## Films with (110) faces: band gap and surface energy

Calculated here with PBEsol in ABINIT: band gap and surface energy of 16 films with (110) faces, one row per crystal.

| crystal | crystal structure | film | band gap (eV) | surface energy (J/m²) |
|---|---|---|---|---|
| TiAlRu2(110) | Heusler | 8.5 Å | 0.000 | 2.6 |
| WSiGe(110) | I4mm | 6.9 Å | 0.000 | 2.2 |
| ScAuSn(110) | half-Heusler | 9.1 Å | 0.000 | 1.5 |
| CdO(110) | rock salt | 6.7 Å | 0.000 | 1.3 |
| Al(110) | I4/mmm | 22.0 Å | 0.000 | 1.1 |
| AlP(110) | zinc blende | 15.5 Å | 1.113 | 1.0 |
| ZrHfO4(110) | I4_1/a | 3.6 Å | 3.668 | 1.0 |
| GaP(110) | zinc blende | 17.3 Å | 0.951 | 0.9 |
| LiAl(110) | Fd-3m | 4.5 Å | 0.000 | 0.8 |
| LiVF4(110) | I4_1/a | 6.9 Å | 0.717 | 0.4 |
| NaBr(110) | rock salt | 8.4 Å | 3.708 | 0.3 |
| ZnTe(110) | zinc blende | 4.3 Å | 2.316 | 0.3 |
| CaCl2(110) | fluorite | 9.4 Å | 4.570 | 0.3 |
| RbH(110) | rock salt | 8.4 Å | 2.269 | 0.3 |
| NaI(110) | rock salt | 4.5 Å | 3.510 | 0.2 |
| CsI(110) | rock salt | 13.5 Å | 3.470 | 0.2 |

- The 4 crystals that contain aluminium have a mean surface energy of 1.4 J/m², against 0.7 J/m² for the rest.
- Crystals with a higher surface energy tend to have a smaller band gap, though not in every case.
- An exception is ZrHfO4(110) against RbH(110). Its surface energy is higher (1.0 J/m² against 0.3 J/m²), yet its band gap is larger (3.668 eV against 2.269 eV).
- Also off the trend are NaBr(110) and CsI(110). The surface energy of NaBr(110) is higher (0.3 J/m² against 0.2 J/m²), while its band gap is larger than that of CsI(110) (3.708 eV against 3.470 eV).